## Densities of states near the Fermi level of crystals of three elements

We calculate the densities of states near the Fermi level of 14 crystals of three elements with r2SCAN, running GPAW, and collect the results in this table. The mean atomic mass does not come from the calculations. It follows directly from the formula.

| crystal | DOS within 0.2 eV of the Fermi level (states/eV per atom) | mean atomic mass (u) |
|---|---|---|
| Nb6AlGa (Pm-3) | 1.36 | 81.8 |
| Ta6InSn (Pm-3) | 1.29 | 164.9 |
| ScZn2Ru (Heusler) | 0.98 | 69.2 |
| Ru2ReSi (Heusler) | 0.82 | 104.1 |
| Ti5Si3Ge2 (P2/m) | 0.49 | 46.9 |
| NbCrC (P3m1) | 0.47 | 52.3 |
| YWO4 (Cmmm) | 0.40 | 56.1 |
| Ta2CS (P6_3/mmc) | 0.39 | 101.5 |
| Sr2MoO4 (I4/mmm) | 0.34 | 47.9 |
| InCu4Bi (P-6m2) | 0.30 | 96.3 |
| LiMg2Zn (Heusler) | 0.24 | 30.2 |
| MoSbP (Cmc2_1) | 0.19 | 82.9 |
| Cd3AsP (Cmme) | 0.12 | 88.6 |
| SiGeSn (P3m1) | 0.02 | 73.1 |

SiGeSn shows the lowest density of states near the Fermi level (0.02 states/eV per atom), while Nb6AlGa shows the highest (1.36 states/eV per atom). Knowing the mean atomic mass of a crystal here tells little about its density of states near the Fermi level. Nb6AlGa and MoSbP have nearly the same mean atomic mass (81.8 u and 82.9 u) but clearly different densities of states near the Fermi level (1.36 states/eV per atom and 0.19 states/eV per atom).